# Results for crystals of space group Pm that contain nitrogen: band gap and lattice parameter b

For 17 crystals of space group Pm that contain nitrogen, the table shows band gap and lattice parameter b. These are results of PBE calculations run in VASP 6.6.1.

```
crystal       band gap (eV)   b (Å)
Al2BAsN4                1.3  2.8844
Ga2InBN4                1.2  3.1297
ZrSiGeN4                1.9  3.1494
Al3In2As3N8             0.8  3.1645
Zr3TiNb2N6              0.0  3.1646
Sc2AlGaIn2N6            1.6  3.1783
Ga3AlN4                 2.2  3.1954
Hf2Ti2CN                0.0  3.2059
V3Sb3N8                 0.7  3.2232
GaBPN                   0.0  3.2369
Lu2AlGaIn2N6            1.4  3.2485
YAl3N4                  2.2  3.2826
Ga3InN4                 0.8  3.3007
Y4AlGa3N8               1.0  3.5035
Sc3GaN4                 1.2  3.6219
AlGaSbN                 0.0  3.6412
Li10PNCl4               1.3  3.9184
```

No clear pattern links the lattice parameter b to the band gap among these crystals. At the top of the range in lattice parameter b stands Li10PNCl4, with 3.9184 Å. At the bottom stands Al2BAsN4, with 2.8844 Å.

Some of these crystals exist only on paper. Calculations of this sort do not show whether they can all be made.